### Crystals that contain iron: longitudinal speed of sound, Debye temperature and mean nearest-neighbour distance

Below you will find 13 crystals that contain iron with their longitudinal speed of sound, Debye temperature and mean nearest-neighbour distance, all of them computed with PBEsol in the unnamed plane-wave code.

| crystal | structure | longitudinal speed of sound (km/s) | elastic Debye temperature (K) | mean nearest-neighbour distance (Å) |
|---|---|---|---|---|
| MnFeF6 | R-3 | 3.7 | 360.87 | 1.88 |
| Fe5B2 | C2/c | 7.0 | 603.64 | 2.04 |
| Fe2Si3Ge | I4mm | 7.6 | 641.57 | 2.34 |
| MnFe2Ge | Heusler | 6.0 | 399.45 | 2.43 |
| AlFe2Sn | P-3m1 | 6.0 | 464.00 | 2.48 |
| V4Fe4Bi3Sb | P-43m | 4.6 | 239.84 | 2.51 |
| FeNi6Pt | Fm-3m | 5.8 | 457.25 | 2.51 |
| Fe2Ni5Pd | I4/mmm | 6.1 | 491.10 | 2.51 |
| FeSbI | Pmn2_1 | 4.6 | 331.22 | 2.52 |
| MnAlFeAu | F-43m | 4.9 | 332.12 | 2.59 |
| FeIr3 | Cu3Au type | 5.9 | 486.13 | 2.65 |
| FeSn | CsCl type | 4.8 | 309.12 | 2.67 |
| MnFe2Pt5 | I4/mmm | 4.6 | 332.86 | 2.70 |

The longitudinal speed of sound ranges from 3.7 km/s for MnFeF6 to 7.6 km/s for Fe2Si3Ge. On the whole, the longitudinal speed of sound tends to be higher where the Debye temperature is higher. This does not hold for MnFeF6 and FeSn. Although MnFeF6 has a higher Debye temperature, 360.87 K against 309.12 K, its longitudinal speed of sound of 3.7 km/s is lower than the 4.8 km/s of FeSn.